### The density and mean nearest-neighbour distance of crystals of space group P-4m2 from calculation

For 7 crystals of space group P-4m2, the table gives the density and mean nearest-neighbour distance as calculated with PBE in GPAW 26.7.0. Mean atomic masses are taken from the formulas, not from the calculations.

| crystal | density (g/cm³) | mean nearest-neighbour distance (Å) | mean atomic mass (u) |
|---|---|---|---|
| Zr2HfNbO8 | 7.2 | 2.0648 | 48.49 |
| GePbC2 | 8.3 | 2.0989 | 75.96 |
| Cu2AsF | 5.8 | 2.2313 | 55.25 |
| AlIn3As4 | 5.0 | 2.6083 | 83.89 |
| TaW7 | 18.4 | 2.6215 | 183.48 |
| AlIn3Sb4 | 5.2 | 2.8059 | 107.31 |
| Ca2MgGe2Pb | 4.4 | 3.0094 | 76.15 |

The crystals with a higher mean atomic mass mostly also have a larger mean nearest-neighbour distance. Compared with Ca2MgGe2Pb, TaW7 has the higher mean atomic mass (183.48 u against 76.15 u), yet its mean nearest-neighbour distance is smaller, at 2.6215 Å against 3.0094 Å. Nearly equal mean atomic mass does not imply similar mean nearest-neighbour distance: GePbC2 and Ca2MgGe2Pb have 75.96 u and 76.15 u, but 2.0989 Å and 3.0094 Å. Ca2MgGe2Pb has the largest mean nearest-neighbour distance in the table (3.0094 Å), and Zr2HfNbO8 has the smallest mean nearest-neighbour distance (2.0648 Å).